With r2SCAN+D3(BJ) in the unnamed plane-wave code, we calculate the gap between filled and empty levels, outward shift of the neighbours, defect formation energy and maximum shift of a host atom of 7 point defects in crystals that contain bismuth and list them below.

| crystal | crystal structure | defect | gap between filled and empty levels (eV) | mean outward shift of neighbours (Å) | defect formation energy (eV) | max. shift of a host atom (Å) |
|---|---|---|---|---|---|---|
| GaBiO3 | R3c | O vacancy, cell of 29 atoms | 1.991 | -0.06 | 4.564 | 0.5 |
| BiSb3Te5Se | R3m | Sb vacancy (site 3 of 3), cell of 29 atoms | 0.000 | -0.01 | 1.760 | 0.3 |
| Bi2SeO5 | Aem2 | O vacancy (site 5 of 6), cell of 31 atoms | 2.046 | -0.19 | 2.618 | 0.3 |
| Bi4Te3Se3 | R3m | Se-on-Bi antisite (site 1 of 4), cell of 30 atoms | 0.000 | -0.03 | 2.157 | 0.3 |
| Bi2TeSe2 | R-3m | Se vacancy, cell of 34 atoms | 0.540 | -0.11 | 1.909 | 0.1 |
| BaAgBi | P6_3/mmc | Ba vacancy, cell of 23 atoms | 0.000 | -0.04 | 4.379 | 0.1 |
| Bi3Sb3Te5Se4 | Cm | Te-on-Se antisite (next to 1 Bi and 2 Sb), cell of 30 atoms | 0.449 | 0.03 | 0.170 | 0.0 |

The gap between filled and empty levels and the outward shift of the neighbours mostly move in opposite directions in this table. Compare the Te-on-Se antisite in Bi3Sb3Te5Se4 and the Se-on-Bi antisite in Bi4Te3Se3. The gap between filled and empty levels of the Te-on-Se antisite in Bi3Sb3Te5Se4 is larger, 0.449 eV against 0.000 eV, but its outward shift of the neighbours is larger: 0.03 Å against -0.03 Å. If we take the 4 crystals that contain tellurium, their gap between filled and empty levels averages 0.247 eV. The rest average 1.346 eV.

We treat the defects as neutral and take the pure elements as the source and sink of exchanged atoms.